### A table of volume per atom and density for crystals that contain scandium

Listed below are 11 crystals that contain scandium with their volume per atom and density, each worked out in UPET with PET-OMAD-S+D3(BJ).

```
crystal           volume per atom (Å³)  density (g/cm³)
ScNbPb2O6 (Amm2)                  13.3              8.1
Y2ScInN4 (P2/m)                   12.7              6.4
YScIn2N4 (R-3m)                   12.3              7.1
Sc3InO6 (Pm)                      12.2              4.7
YSc2InN4 (R3m)                    12.0              6.1
YSc6N7 (R-3m)                     11.3              4.8
Sc3InN4 (C2/m)                    11.2              5.7
ScAl3Ga4N8 (Pm)                   11.2              4.8
Sc2Al3BN6 (Cm)                    10.5              3.5
Sc2AlN3 (Immm)                    10.0              4.4
Sc2Al3GaN6 (Cm)                    9.3              4.8
```

Of all the crystals in the table, ScNbPb2O6 has the largest volume per atom at 13.3 Å³, while Sc2Al3GaN6 has the smallest volume per atom at 9.3 Å³. On the whole, crystals with a larger volume per atom also have a higher density, though not every pair follows this. Sc3InO6 goes against this: its volume per atom is larger than that of Sc3InN4 (12.2 Å³ against 11.2 Å³), yet its density is lower (4.7 g/cm³ against 5.7 g/cm³). Density follows directly from two numbers: the mean atomic mass and the volume per atom. Divide the first by the second, and if the mass is in u and the volume in Å³, multiply by 1.6605 to get g/cm³. The volume per atom of YScIn2N4, 12.3 Å³, is very close to that of Sc3InO6, 12.2 Å³. Their density is not: 7.1 g/cm³ for YScIn2N4 and 4.7 g/cm³ for Sc3InO6.